Here we turn to 10 crystals that contain niobium. Their band gaps, as calculated with optB86b-vdW in VASP, are listed in the table that follows. The starting point for these calculations was a set of structures already relaxed with LDA. The column for the mean atomic mass requires no calculation, as it is given by the formula of each crystal.

| crystal | structure | mean atomic mass (u) | band gap (eV) |
|---|---|---|---|
| Nb2W3C2N3 | Pm | 80 | 0.000 |
| NbWCN | Pmn2_1 | 76 | 0.000 |
| NbWCN | Cm | 76 | 0.000 |
| TiTaNbC3 | P3m1 | 60 | 0.000 |
| Nb2Si3Sn2C3 | R3m | 54 | 0.000 |
| NaTaNbCuO6 | R3 | 46 | 0.857 |
| KNaTaNbO6 | R3 | 43 | 2.341 |
| NaLiTaNbO6 | R3 | 40 | 3.278 |
| LiNbO3 | R3c | 30 | 3.448 |
| K2Li8TaNbO10 | P1 | 26 | 4.212 |

If we separate out the 3 crystals that contain lithium, their mean band gap comes to 3.646 eV, compared with 0.457 eV for the others. The table suggests that the mean atomic mass generally runs against the band gap: crystals whose band gap is larger mostly have a mean atomic mass that is lower.